# Log entry, crystals that contain potassium: shear modulus and linear thermal expansion coefficient at 300 K

This table holds the shear modulus and linear thermal expansion coefficient at 300 K for 6 crystals that contain potassium. None of it is measured: the numbers were computed with PET-OMAD-S, using UPET 0.3.1.

```
crystal  structure  shear modulus (GPa)  linear thermal expansion at 300 K (×10⁻⁶/K)
CsK3Cl4      Pm-3m                    9                                        37.81
K8TeSe3      Pm-3m                    8                                        36.09
KNa7Se4      P-43m                   11                                        30.48
K2IBr       P4/mmm                    6                                        42.62
KZnSb     P6_3/mmc                   20                                        26.21
K2AuSb        Cmcm                    8                                        47.02
```

The largest linear thermal expansion coefficient at 300 K belongs to K2AuSb, with 47.02 ×10⁻⁶/K, and the smallest linear thermal expansion coefficient at 300 K to KZnSb, with 26.21 ×10⁻⁶/K. Where the linear thermal expansion coefficient at 300 K is larger, the shear modulus is usually lower. For CsK3Cl4 and K8TeSe3 the rule breaks down. The linear thermal expansion coefficient at 300 K is 37.81 ×10⁻⁶/K for CsK3Cl4 and 36.09 ×10⁻⁶/K for K8TeSe3, while the shear modulus is 9 GPa for CsK3Cl4 and 8 GPa for K8TeSe3, so the shear modulus of CsK3Cl4 is higher.